### Volume per atom, shear modulus and density of crystals of space group C2

The table lists the volume per atom, shear modulus and density of 15 crystals of space group C2, calculated with MACE-MPA-0+D3(BJ) in MACE.

| crystal | volume per atom (Å³) | shear modulus (GPa) | density (g/cm³) |
|---|---|---|---|
| Lu4SO5 | 14.7 | 49 | 9.145 |
| LaLuTa2O8 | 12.7 | 67 | 8.732 |
| Hf3Si3N8 | 11.5 | 53 | 7.524 |
| LaLuNb2O8 | 12.9 | 57 | 6.730 |
| LaYTaNbO8 | 13.2 | 62 | 6.613 |
| La4SeSO12 | 14.0 | 40 | 5.658 |
| InAgTeS | 28.5 | 10 | 5.565 |
| Cs2Ag2SiGeO6 | 18.1 | 20 | 5.182 |
| MgSc4HfIn2O12 | 14.2 | 24 | 4.716 |
| ZrHf2Ti2S10 | 20.6 | 26 | 4.639 |
| NaSbP2Se6 | 25.7 | 9 | 4.394 |
| TaNbCl8 | 24.9 | 8 | 3.715 |
| HfSi4GeO12 | 14.0 | 25 | 3.669 |
| ZrSi4GeO12 | 13.6 | 21 | 3.182 |
| Nb2BiSbCl16 | 29.0 | 4 | 3.107 |

A higher shear modulus is, for most entries, accompanied by a smaller volume per atom. Compared with ZrSi4GeO12, Lu4SO5 combines a higher shear modulus (49 GPa versus 21 GPa) with a larger volume per atom (14.7 Å³ versus 13.6 Å³), contrary to the tendency stated above. Among these crystals, LaLuTa2O8 has the highest shear modulus (67 GPa) and Nb2BiSbCl16 the lowest shear modulus (4 GPa).